Crystals that contain manganese: net spin moments per atom

For 17 crystals that contain manganese, I calculated the net spin moments per atom with SCAN, using VASP. The values are collected below. The geometries used here come from an earlier relaxation with PBE. For clarity, the mean atomic mass is derived from the formula and is not a calculated result.

| crystal | mean atomic mass (u) | net moment per atom (μB) |
|---|---|---|
| LiMnC2O6 (R32) | 18.2 | 0.400 |
| MgMn2O4 (Fddd) | 28.3 | 0.000 |
| TiMnO3 (R3c) | 30.2 | 0.000 |
| MnNi6O8 (Fm-3m) | 35.7 | 1.000 |
| MgMnS2 (Cm) | 35.8 | 1.250 |
| MnFe4 (I4/mmm) | 55.7 | 2.782 |
| MnFeNi2 (P4/mmm) | 57.0 | 2.023 |
| MnNi2Ge (Heusler) | 61.2 | 1.077 |
| Mn2CoCuGe2 (P-6m2) | 62.9 | 1.286 |
| Mn6GaSn (P-6m2) | 64.8 | 2.152 |
| MnFe2Ni7Ru2 (Pmmm) | 65.0 | 1.327 |
| MnCrTl2Cl6 (P4/mmm) | 72.8 | 0.900 |
| MnFeCo5Pt (Pmmm) | 75.1 | 2.006 |
| MnRh (CsCl type) | 78.9 | 0.000 |
| HfMn6Ge2Sn4 (P6/mmm) | 86.8 | 1.092 |
| MnPtSe2 (P-3m1) | 102.0 | 0.000 |
| MnPtTe2 (P-3m1) | 126.3 | 0.000 |

Of the crystals listed, 4 contain iron. Their mean net spin moment per atom is 2.034 μB, while the others have a mean of 0.704 μB. The mean atomic mass does not follow the net spin moment per atom in any recognisable pattern here.